## Results for crystals that contain tellurium: density and minimum direct gap

We calculated the density and minimum direct gap of 7 crystals that contain tellurium with PBEsol in VASP and give the results in the table.

\begin{tabular}{lrrr}
\hline
crystal & structure & density (g/cm³) & minimum direct gap (eV) \\
\hline
Rb2TeCl6 & Fm-3m & 3.2 & 2.7 \\
Sr2MgTeO6 & C2/m & 5.7 & 2.7 \\
CsLaTe2 & R-3m & 5.2 & 1.9 \\
MgZn2Te2Se & I-4m2 & 4.9 & 1.4 \\
Y2Pd2SiTe & R3m & 6.9 & 0.5 \\
ZnCd2HgTe4 & Pm & 6.4 & 0.3 \\
Cd3HgTe4 & P3m1 & 6.3 & 0.2 \\
\hline
\end{tabular}

The density is highest for Y2Pd2SiTe (6.9 g/cm³) and lowest for Rb2TeCl6 (3.2 g/cm³). Crystals with a larger minimum direct gap mostly have a lower density, though not in every case. Sr2MgTeO6 and MgZn2Te2Se go the other way. Although the minimum direct gap of Sr2MgTeO6 is larger (2.7 eV versus 1.4 eV), its density of 5.7 g/cm³ is higher than the 4.9 g/cm³ found for MgZn2Te2Se.